For 7 films with (110) faces that contain tellurium, the minimum direct gap, ionisation energy and electron affinity were calculated with PBEsol using GPAW, and the results are collected in the table below. Structural relaxation was carried out separately, using PBE, before the properties were calculated.

| crystal | crystal structure | film | minimum direct gap (eV) | ionisation energy (eV) | electron affinity (eV) |
|---|---|---|---|---|---|
| Cd2TeS(110) | – | 9 Å, S at the surface | 0.897 | 5.565 | 4.7 |
| InCuTe2(110) | I-42d | 4.5 Å | 0.914 | 4.876 | 4.0 |
| Cd2TeSe(110) | – | 9 Å, Se at the surface | 1.064 | 5.522 | 4.5 |
| BaTe(110) | rock salt | 12.5 Å | 1.198 | 3.889 | 2.7 |
| AgInTe2(110) | I-42d | 7.0 Å | 1.230 | 5.284 | 4.2 |
| CdTe(110) | – | 9 Å, Te at the surface | 1.323 | 5.332 | 4.0 |
| ZnTe(110) | zinc blende | 6.5 Å | 1.816 | 5.296 | 3.6 |

Sorting the table by ionisation energy shows the electron affinity generally increasing as well, with some exceptions. Compare CdTe(110) with AgInTe2(110): the former has the higher ionisation energy, at 5.332 eV against 5.284 eV, but its electron affinity of 4.0 eV is smaller than the 4.2 eV of AgInTe2(110). For the 3 entries that contain cadmium, the mean electron affinity comes to 4.4 eV. For all other entries it is 3.6 eV. Of the crystals listed, Cd2TeS(110) has the largest electron affinity (4.7 eV) and BaTe(110) the smallest (2.7 eV).